The table lists 20 films that contain silicon with their mean nearest-neighbour distance and ionisation energy. We calculated these values with PBE, using Quantum ESPRESSO 7.5.

```json
[
  {"crystal": "Zr2Pt2SiGe(11-20)", "crystal structure": "R3m", "film": "8.7 Å", "mean nearest-neighbour distance (Å)": 2.5751, "ionisation energy (eV)": 3.904},
  {"crystal": "TiPtSiGe(100)", "crystal structure": "Pmn2_1", "film": "3.6 Å", "mean nearest-neighbour distance (Å)": 2.4062, "ionisation energy (eV)": 4.065},
  {"crystal": "Si4Br(111)", "crystal structure": "–", "film": "13 Å, H-capped, Br at the surface", "mean nearest-neighbour distance (Å)": 2.3165, "ionisation energy (eV)": 5.362},
  {"crystal": "SiS2(110)", "crystal structure": "–", "film": "10 Å, S at the surface", "mean nearest-neighbour distance (Å)": 2.0956, "ionisation energy (eV)": 6.749},
  {"crystal": "Si2GeC(11-20)", "crystal structure": "P3m1", "film": "8.7 Å", "mean nearest-neighbour distance (Å)": 2.0682, "ionisation energy (eV)": 4.521},
  {"crystal": "CdSiSbN(11-20)", "crystal structure": "P3m1", "film": "5.9 Å", "mean nearest-neighbour distance (Å)": 2.0344, "ionisation energy (eV)": 4.844},
  {"crystal": "HfSiC2(11-20)", "crystal structure": "P3m1", "film": "8.3 Å", "mean nearest-neighbour distance (Å)": 1.9549, "ionisation energy (eV)": 3.621},
  {"crystal": "MgSiN2(100)", "crystal structure": "Pna2_1", "film": "10.6 Å", "mean nearest-neighbour distance (Å)": 1.7896, "ionisation energy (eV)": 4.780},
  {"crystal": "MgSiO3(100)", "crystal structure": "C2/m", "film": "15.6 Å", "mean nearest-neighbour distance (Å)": 1.7856, "ionisation energy (eV)": 6.566},
  {"crystal": "ZnSiN2(11-20)", "crystal structure": "R3m", "film": "7.7 Å", "mean nearest-neighbour distance (Å)": 1.7703, "ionisation energy (eV)": 5.531},
  {"crystal": "TiSiO4(100)", "crystal structure": "Cmmm", "film": "6.3 Å", "mean nearest-neighbour distance (Å)": 1.7623, "ionisation energy (eV)": 7.771},
  {"crystal": "ZrSiO4(001)", "crystal structure": "I4_1/a", "film": "13.3 Å", "mean nearest-neighbour distance (Å)": 1.7441, "ionisation energy (eV)": 7.394},
  {"crystal": "SiO2(110)", "crystal structure": "rutile", "film": "12.0 Å", "mean nearest-neighbour distance (Å)": 1.7389, "ionisation energy (eV)": 7.965},
  {"crystal": "In2Si2O7(110)", "crystal structure": "C2/m", "film": "15.7 Å", "mean nearest-neighbour distance (Å)": 1.7332, "ionisation energy (eV)": 7.236},
  {"crystal": "NbSi2BiO8(100)", "crystal structure": "I-4m2", "film": "6.9 Å", "mean nearest-neighbour distance (Å)": 1.7302, "ionisation energy (eV)": 6.652},
  {"crystal": "ZnSiO3(100)", "crystal structure": "C2/m", "film": "5.9 Å", "mean nearest-neighbour distance (Å)": 1.7285, "ionisation energy (eV)": 7.083},
  {"crystal": "Si2GeN4(010)", "crystal structure": "P2_1/m", "film": "4.5 Å", "mean nearest-neighbour distance (Å)": 1.7066, "ionisation energy (eV)": 5.923},
  {"crystal": "SiGeN2O(010)", "crystal structure": "Cc", "film": "8.6 Å", "mean nearest-neighbour distance (Å)": 1.6935, "ionisation energy (eV)": 6.563},
  {"crystal": "SiGeO4(010)", "crystal structure": "Pc", "film": "21.4 Å", "mean nearest-neighbour distance (Å)": 1.6611, "ionisation energy (eV)": 8.002},
  {"crystal": "SiCO4(010)", "crystal structure": "Cc", "film": "7.8 Å", "mean nearest-neighbour distance (Å)": 1.4085, "ionisation energy (eV)": 8.498}
]
```

Crystals with a higher ionisation energy tend to have a smaller mean nearest-neighbour distance. The trend is not strict. Compare TiSiO4(100) with SiGeN2O(010). The ionisation energy is higher for TiSiO4(100) (7.771 eV against 6.563 eV). The mean nearest-neighbour distance is larger for TiSiO4(100) (1.7623 Å against 1.6935 Å). At 8.498 eV, SiCO4(010) shows the highest ionisation energy of the set. HfSiC2(11-20) shows the lowest, with 3.621 eV. For the 10 crystals that contain oxygen, the ionisation energy averages 7.373 eV. For the others, it averages 4.930 eV.